Here are 11 elemental crystals with their density and volume per atom, calculated with PBEsol+D3 using GPAW 26.7.0.

| crystal | density (g/cm³) | volume per atom (Å³) |
|---|---|---|
| Sr (fcc) | 2.8 | 51.17 |
| Ti (P6/mmm) | 5.0 | 15.78 |
| Ge (Ia-3) | 5.8 | 20.79 |
| As (R-3m) | 6.0 | 20.66 |
| Sb (Pm-3m) | 7.1 | 28.35 |
| Sn (I4_1/amd) | 7.5 | 26.33 |
| Sn (Immm) | 7.6 | 25.81 |
| Zn (bcc) | 7.9 | 13.67 |
| Zn (fcc) | 8.1 | 13.46 |
| Fe (bcc) | 8.7 | 10.72 |
| Ir (fcc) | 23.3 | 13.70 |

- Looking at volume per atom, Sr comes out highest at 51.17 Å³ and Fe lowest at 10.72 Å³.
- Broadly speaking, a crystal with a higher density has a smaller volume per atom, but the pattern is not strict.
- Against this, Sn (I4_1/amd) has a higher density than Ti (7.5 g/cm³ against 5.0 g/cm³), while its volume per atom is larger: 26.33 Å³ against 15.78 Å³.
- It may look odd that Sn (I4_1/amd) is denser than Ti when its volume per atom is larger. Its atoms are simply heavier, with a mean mass of 118.71 u against 47.87 u, and density is that mass divided by the volume per atom.